Collected below are the mean nearest-neighbour distance and surface energy of 11 films that contain antimony, obtained from MACE-MPA-0 calculations carried out with MACE.

```
crystal         crystal structure    film  mean nearest-neighbour distance (Å)  surface energy (J/m²)
FeSbAs(100)                Pmn2_1   4.5 Å                                2.375                    1.0
Al3SbAsP(010)                Imm2   8.2 Å                                2.436                    0.6
FeSb2(001)                   Pnnm   4.7 Å                                2.467                    0.9
Ga2SbAs(11-20)                R3m   4.2 Å                                2.500                    0.4
In3SbP2(100)                I-4m2   8.6 Å                                2.595                    0.5
GaInSb2(11-20)               P3m1   6.7 Å                                2.704                    0.3
NaMnSb(100)                P4/nmm   6.5 Å                                2.766                    0.5
CrSb2(101)                 I4/mcm  10.8 Å                                2.774                    0.5
CdSb(010)                    Pbca  12.4 Å                                2.835                    0.3
YScSb(100)                 P4/nmm  10.7 Å                                3.068                    1.0
LaSbTe(100)                P4/nmm   6.6 Å                                3.135                    0.8
```

At the upper end of the mean nearest-neighbour distance values stands LaSbTe(100) with 3.135 Å. The lower end is held by FeSbAs(100), with 2.375 Å. Ordering the crystals by surface energy does not bring any clear order into their values of mean nearest-neighbour distance.